### Crystals that contain hafnium, with calculated mean nearest-neighbour distance and band gap

The following 18 crystals that contain hafnium were calculated with TPSS in VASP 6.6.1, and the table reports their mean nearest-neighbour distance and band gap.

| crystal | structure | mean nearest-neighbour distance (Å) | band gap (eV) |
|---|---|---|---|
| HfO2 | Pca2_1 | 2.067 | 4.46 |
| Sr2HfGeO6 | Fm-3m | 2.110 | 4.41 |
| ZrHfO4 | P-4m2 | 2.081 | 4.36 |
| HfTaGe2 | P4/mmm | 2.643 | 0.00 |
| Zr2HfTiO8 | P1 | 2.032 | 2.85 |
| HfSiC2 | R3m | 1.970 | 1.22 |
| HfO2 | Pbca | 2.052 | 4.43 |
| HfAl3 | I4/mmm | 2.811 | 0.00 |
| ZrHfC2 | P4/mmm | 2.338 | 0.00 |
| Li5HfAs2N | P4/mmm | 2.251 | 0.00 |
| HfPt6Si6 | P6/mmm | 2.500 | 0.00 |
| HfVF6 | Fm-3m | 2.011 | 1.88 |
| Y4Hf2TiSnO14 | C2/m | 2.087 | 3.13 |
| MgHfO3 | R3c | 2.041 | 5.29 |
| HfMoN2 | P-3m1 | 2.230 | 0.00 |
| Ba2HfTiO6 | Amm2 | 2.147 | 2.51 |
| Hf2Cd | I4/mmm | 3.050 | 0.00 |
| HfMoN2F2 | P-4m2 | 2.177 | 0.23 |

The 8 crystals that contain oxygen have a mean band gap of 3.93 eV, compared with 0.33 eV for the others. A larger band gap usually goes with a smaller mean nearest-neighbour distance in this table. Sr2HfGeO6 and HfSiC2 run counter to this tendency. Sr2HfGeO6 has the larger band gap of the two, 4.41 eV against 1.22 eV, but a larger mean nearest-neighbour distance, 2.110 Å against 1.970 Å.